# Crystals of space group R-3 that contain fluorine: calculated band gap, lattice parameter c and elastic constant C33

The table below lists the calculated band gap, lattice parameter c and elastic constant C33 of 7 crystals of space group R-3 that contain fluorine. All values were obtained with PBEsol in Quantum ESPRESSO.

```
crystal  band gap (eV)    c (Å)  C33 (GPa)
NaAsF6           5.099  14.2431         22
NaPF6            7.346  13.6864         22
CdSnF6           3.908  14.7475         48
LiBiF6           2.815  14.0435         49
LiAsF6           5.014  13.1923         52
CdPtF6           2.190  14.5766         61
ZnPdF6           1.598  13.6159         91
```

Crystals with a higher elastic constant C33 tend to have a smaller band gap. An exception is LiAsF6: its elastic constant C33 is higher than that of CdSnF6 (52 GPa against 48 GPa), yet its band gap is larger (5.014 eV against 3.908 eV).